The table below lists 6 sheets that contain chlorine with their band gap and electron affinity, all calculated with HSE06 in VASP 6.6.1. These runs start from structures that had already been relaxed with PBE+D3(BJ).

```
crystal,form,band gap (eV),electron affinity (eV)
MgCdCl4,3 layers,5.5,3.4
Bi4BrCl3O4,2 layers,3.5,4.6
Al2Cu2Bi2S3Cl8,single layer,2.3,4.6
CuCl,3 layers,3.8,3.0
AlCl3,single layer,7.0,1.9
CdCl2,"turned 180°, Cl over Cl",5.2,3.7
```

The band gap and the electron affinity tend to move in opposite directions in this table. The trend breaks for MgCdCl4 and CuCl. Although MgCdCl4 has the larger band gap of the two (5.5 eV and 3.8 eV), its electron affinity is larger, at 3.4 eV against 3.0 eV.